For this exercise we take 8 films that contain selenium and tabulate their ionisation energy, surface energy and band gap, values that were calculated with PBEsol using GPAW.

| crystal | crystal structure | film | ionisation energy (eV) | surface energy (J/m²) | band gap (eV) |
|---|---|---|---|---|---|
| Pb5SeS4(010) | Immm | 5.9 Å | 4.350 | 0.172 | 1.3 |
| Sn2PbTe2Se(11-20) | P3m1 | 8.8 Å | 4.576 | 0.327 | 0.6 |
| PdSeS(010) | P2_12_12_1 | 8.6 Å | 4.843 | 0.616 | 0.1 |
| CdPbTeSe(11-20) | R3m | 4.3 Å | 5.073 | 0.208 | 1.5 |
| MgSnPbSe3(11-20) | P3m1 | 4.1 Å | 5.135 | 0.241 | 1.9 |
| ZnHgSe2(100) | Pna2_1 | 10.7 Å | 5.494 | 0.257 | 0.9 |
| MgCd2Se3(100) | I-4m2 | 10.7 Å | 5.834 | 0.401 | 1.6 |
| Zn3BeSeS3(11-20) | P3m1 | 5.6 Å | 6.120 | 0.445 | 2.6 |

Broadly speaking, the crystals with a higher ionisation energy are also those with a larger band gap, though the link is a tendency rather than a rule. A case that runs against it is PdSeS(010), whose ionisation energy of 4.843 eV exceeds the 4.350 eV of Pb5SeS4(010), while its band gap of 0.1 eV is smaller than the value for Pb5SeS4(010), 1.3 eV. The band gap is largest for Zn3BeSeS3(11-20), at 2.6 eV, and smallest for PdSeS(010), at 0.1 eV.